Crystals of three elements and their calculated density of states near the Fermi level and mean nearest-neighbour distance

For 14 crystals of three elements, the density of states near the Fermi level and mean nearest-neighbour distance listed in the table are results of calculations carried out with SIESTA at the PBE level.

| crystal | DOS within 0.2 eV of the Fermi level (states/eV per atom) | mean nearest-neighbour distance (Å) |
|---|---|---|
| MgNi4Si (P-6m2) | 0.635 | 2.36 |
| BaMnSb2 (I4/mmm) | 0.720 | 3.09 |
| NiPdSi (P-62m) | 0.246 | 2.39 |
| CaAl2Si2 (P-3m1) | 0.134 | 2.62 |
| Ti2AuPt (P4/mmm) | 1.280 | 2.80 |
| TiPtSi2 (Pmmm) | 0.562 | 2.62 |
| CaPdH3 (cubic perovskite) | 0.139 | 2.01 |
| Cu7SiGe (P3m1) | 0.247 | 2.48 |
| CdNiPt2 (C2/m) | 1.075 | 2.70 |
| In6AgAu (R-3m) | 0.423 | 2.98 |
| HfNbO4 (R-3m) | 1.009 | 2.18 |
| CoNiSi4 (R-3m) | 0.194 | 2.32 |
| PdPtF6 (R-3) | 1.276 | 2.01 |
| Ca6GaAu (C2/m) | 0.957 | 3.14 |

Within this table, the density of states near the Fermi level and the mean nearest-neighbour distance show no clear relation to each other. With almost matching densities of states near the Fermi level of 1.280 states/eV per atom and 1.276 states/eV per atom, Ti2AuPt and PdPtF6 nonetheless differ distinctly in mean nearest-neighbour distance (2.80 Å versus 2.01 Å).